Listed below are 16 point defects in crystals that contain lead with their distance to the site's neighbours and change in volume per atom. All values were calculated with SevenNet-l3i5, using SevenNet.

\begin{tabular}{lrrrr}
\hline
crystal & crystal structure & defect & mean distance to neighbours (Å) & change in volume (\%) \\
\hline
Pb4SeS3 & Pmmm & I-doped, cell of 32 atoms & 3.23 & 2.002 \\
PbS & rock salt & Sb-doped, cell of 32 atoms & 2.94 & 0.796 \\
SiPb & wurtzite & Ge-doped, cell of 36 atoms & 2.48 & -1.622 \\
Ru3PbO8 & C2/m & Bi-doped, cell of 24 atoms & 2.23 & 5.618 \\
Ge2PbC3 & P3m1 & Al-doped, cell of 24 atoms & 1.97 & -2.111 \\
Pb2TeS & R-3m & O-doped, cell of 28 atoms & 3.04 & 0.194 \\
PbTiO3 & Cmm2 & 16.7\% In, −0.5\% biaxial strain in the (110) plane & 2.13 & 1.625 \\
SnPbTeSe & R3m & 25\% Bi & 3.16 & -0.353 \\
ZnPd6Pb & P4/mmm & Al-doped, cell of 32 atoms & 2.77 & -1.943 \\
PbAs2O6 & P-31m & Ti-doped, cell of 27 atoms & 1.98 & -1.264 \\
Sn4PbSe5 & I4/mmm & 4\% As & 2.99 & -0.494 \\
HfTiPb2O6 & P4mm & In-doped, cell of 30 atoms & 2.69 & 0.498 \\
CuPb2TeO6 & I4/m & P-doped, cell of 50 atoms & 2.39 & 4.056 \\
InPbTe2 & R-3m & Zn-doped, cell of 28 atoms & 2.98 & -1.605 \\
Zr3Ti2Pb5O15 & Cm & Bi-doped, cell of 25 atoms & 2.33 & 1.684 \\
Pb4TeSeS2 & P2/m & Al-doped, cell of 32 atoms & 2.84 & 0.429 \\
\hline
\end{tabular}

The distance to the site's neighbours ranges from 1.97 Å for Al-doped Ge2PbC3 to 3.23 Å for I-doped Pb4SeS3. The distance to the site's neighbours and the change in volume per atom appear unrelated across this table. Taking the 4 crystals that contain selenium, the distance to the site's neighbours averages 3.06 Å, against 2.49 Å for the remainder.